### Computed values: maximum gap near the Fermi level and maximum atomic spin moment of point defects in crystals that contain tellurium

The table covers 8 point defects in crystals that contain tellurium. Its columns give the maximum gap near the Fermi level and maximum atomic spin moment. Every value comes from a calculation with HSE03 in VASP. The geometries were not relaxed in these runs. They had been relaxed with PBEsol before.

| crystal | crystal structure | defect | max. gap near the Fermi level (eV) | max. spin moment of an atom (μB) |
|---|---|---|---|---|
| MgTe | wurtzite | P-doped, cell of 36 atoms | 2.855 | 0.15 |
| CdTe | wurtzite | 12.5% Mn, +1.6% biaxial strain in the (0001) plane | 1.352 | 4.45 |
| Al2TeSe | – | 16.7% As, sheet | 1.253 | 0.28 |
| Sc2Te2Se | – | Se vacancy, sheet, cell of 34 atoms | 1.044 | 0.00 |
| BiSbTeSe2 | – | 14.3% I, sheet | 1.003 | 0.05 |
| Y2Te2Se | – | As-doped, sheet, cell of 35 atoms | 0.993 | 0.15 |
| GaAgTe2 | I-42d | Se-doped, cell of 32 atoms | 0.524 | 0.31 |
| CrGeTe3 | – | Sb-doped, sheet, cell of 30 atoms | 0.357 | 3.33 |

In maximum gap near the Fermi level, P-doped MgTe leads the table with 2.855 eV. Sb-doped CrGeTe3 comes last with 0.357 eV. The table shows no clear relation between the maximum atomic spin moment and the maximum gap near the Fermi level.